Here we list change in volume per atom and maximum gap near the Fermi level for 13 indium-doped crystals. The calculations used PBEsol and were run in the unnamed plane-wave code.

```
crystal     crystal structure                      defect  change in volume (%)  max. gap near the Fermi level (eV)
Pb3O4                    Pbam  In-doped, cell of 28 atoms                  -2.8                                0.71
Pb2SeS                   R-3m  In-doped, cell of 28 atoms                  -1.2                                0.52
Si3GeSn2N8                 Pm  In-doped, cell of 28 atoms                   0.0                                1.99
Ag2GeS3                Cmc2_1  In-doped, cell of 36 atoms                   1.1                                0.37
Zn2Si2As3P                 C2  In-doped, cell of 48 atoms                   1.3                                1.04
AgGaS2                  I-42d  In-doped, cell of 32 atoms                   1.6                                0.83
Zn3Ga2Se6                  R3  In-doped, cell of 33 atoms                   1.7                                0.98
ZnMoO4                   P2/c  In-doped, cell of 24 atoms                   2.7                                2.25
MgZn2Te3                 Imm2  In-doped, cell of 30 atoms                   2.7                                1.22
Mg2ZnO3                 P-3m1  In-doped, cell of 48 atoms                   2.8                                2.28
ZnAlGaO4                 Imma  In-doped, cell of 28 atoms                   3.9                                2.45
AlAg2BS4                  I-4  In-doped, cell of 40 atoms                   4.0                                1.78
GeO2                 P4_2/mnm  In-doped, cell of 24 atoms                   5.2                                1.45
```

Sorting by maximum gap near the Fermi level roughly sorts by change in volume per atom too. Crystals with a larger maximum gap near the Fermi level mostly have a larger change in volume per atom. The trend does not hold for In-doped Si3GeSn2N8 and In-doped Zn3Ga2Se6. Maximum gap near the Fermi level: 1.99 eV for In-doped Si3GeSn2N8, 0.98 eV for In-doped Zn3Ga2Se6. Change in volume per atom: 0.0 % for In-doped Si3GeSn2N8, 1.7 % for In-doped Zn3Ga2Se6. So In-doped Si3GeSn2N8 has the larger maximum gap near the Fermi level, but its change in volume per atom is smaller. Among these crystals, the change in volume per atom of In-doped GeO2 is largest, at 5.2 %. The change in volume per atom of In-doped Pb3O4 is smallest, at -2.8 %.